The formation energy and volume per atom below are computed values. We got them with PET-OMAD-S in UPET, for 7 crystals that contain gallium.

```json
[
  {"crystal": "AlGa2In3Sb6", "structure": "P1", "formation energy (eV/atom)": -0.088, "volume per atom (Å³)": 31.50},
  {"crystal": "GaInSbP", "structure": "Ima2", "formation energy (eV/atom)": -0.131, "volume per atom (Å³)": 26.81},
  {"crystal": "Ga4As3P", "structure": "Pm", "formation energy (eV/atom)": -0.326, "volume per atom (Å³)": 22.02},
  {"crystal": "Ga5SbP4", "structure": "I-4m2", "formation energy (eV/atom)": -0.315, "volume per atom (Å³)": 21.58},
  {"crystal": "Al3Ga2P5", "structure": "R3m", "formation energy (eV/atom)": -0.502, "volume per atom (Å³)": 20.32},
  {"crystal": "Zn3GaPt3Sn", "structure": "Amm2", "formation energy (eV/atom)": -0.353, "volume per atom (Å³)": 15.33},
  {"crystal": "Lu2Sc2Ga2InN7", "structure": "Imm2", "formation energy (eV/atom)": -1.036, "volume per atom (Å³)": 11.40}
]
```

Now compare the volume per atom with the formation energy. A larger volume per atom mostly comes with a higher formation energy. Here's an exception. The volume per atom of Ga4As3P, 22.02 Å³, is larger than the 21.58 Å³ of Ga5SbP4. Even so, the formation energy of Ga4As3P is lower: -0.326 eV/atom, where Ga5SbP4 has -0.315 eV/atom.

These results say nothing about whether the crystals can be made. Some of them have only been proposed on paper.